### Minimum direct gaps of crystals that contain sulfur

The values in the table are computed ones: the minimum direct gaps of 6 crystals that contain sulfur, from LDA runs in GPAW 26.7.0. We did not relax the structures with the same method. They had been relaxed with r2SCAN before these calculations. The mean atomic mass is included for reference and is simply worked out from the formula of each crystal.

| crystal | mean atomic mass (u) | minimum direct gap (eV) |
|---|---|---|
| MgZn7Se2S6 (P3m1) | 52 | 1.38 |
| KSbS2 (C2/c) | 56 | 1.53 |
| Ag3PS4 (I-42m) | 60 | 1.09 |
| Cd3HgS4 (P3m1) | 83 | 0.37 |
| OsS2 (Pnnm) | 85 | 0.81 |
| Sr4Te3S (Pm-3m) | 96 | 1.79 |

The minimum direct gap spans the range from 0.37 eV for Cd3HgS4 to 1.79 eV for Sr4Te3S. In this table the minimum direct gap and the mean atomic mass show no clear relation to each other.